## Transverse speed of sound and band gap in crystals with the wurtzite structure

What follows is a table of 9 crystals with the wurtzite structure. For each, the transverse speed of sound and band gap come from calculations with WC, carried out in SIESTA.

| crystal | transverse speed of sound (km/s) | band gap (eV) |
|---|---|---|
| MgTe | 1.70 | 2.529 |
| CdS | 1.85 | 1.278 |
| InSb | 1.87 | 0.000 |
| GaSb | 2.32 | 0.000 |
| ZnO | 2.45 | 0.904 |
| InP | 2.59 | 0.588 |
| AlSb | 2.62 | 1.019 |
| MgS | 2.84 | 3.297 |
| SiC | 7.63 | 2.164 |

Of the crystals in the table, 3 contain antimony. Their mean band gap is 0.340 eV, against 1.793 eV for the others. Knowing the band gap of a crystal here tells us little about its transverse speed of sound.